Here we compare 12 crystals that contain iridium. For each one the table gives the density, formation energy and mean nearest-neighbour distance. The values come from PBE calculations in VASP.

```
crystal              density (g/cm³)  formation energy (eV/atom)  mean nearest-neighbour distance (Å)
Co2PdIrSi8 (P4/mmm)            6.195                      -0.419                                 2.35
NiIrRuSi6 (I4mm)               6.518                      -0.385                                 2.41
Al3NiCuIr (P4mm)               8.382                      -0.611                                 2.55
Al7Ir3WMo (P312)               9.665                      -0.345                                 2.65
Al6Co2CuIr3 (P-3m1)            9.728                      -0.718                                 2.55
CoIrSi2 (Pmn2_1)               9.747                      -0.594                                 2.33
CdIrO3 (Cmcm)                  9.931                      -0.771                                 2.09
Cr6PdIr (P-6m2)               10.060                       0.150                                 2.50
Cu3Ir (R-3m)                  12.348                       0.054                                 2.58
PdIr (P-6m2)                  16.603                       0.080                                 2.73
ScNbIr6B (F-43m)              16.647                      -0.677                                 2.25
AgIr3 (Cu3Au type)            18.732                       0.474                                 2.78
```

AgIr3 has the largest mean nearest-neighbour distance in the table, at 2.78 Å. CdIrO3 has the smallest, at 2.09 Å. As a rule, a larger mean nearest-neighbour distance comes with a higher formation energy. The rule is a tendency, not a law. Co2PdIrSi8 has a mean nearest-neighbour distance of 2.35 Å and a formation energy of -0.419 eV/atom. Al6Co2CuIr3 has a larger mean nearest-neighbour distance, 2.55 Å. Its formation energy, -0.718 eV/atom, is nonetheless lower. This pair goes against the trend. Al7Ir3WMo and Cr6PdIr also break the trend. Al7Ir3WMo has the larger mean nearest-neighbour distance, 2.65 Å against 2.50 Å. Yet its formation energy is lower than that of Cr6PdIr, -0.345 eV/atom against 0.150 eV/atom.

Expect PBE to give volumes slightly above measured ones, and densities slightly too low.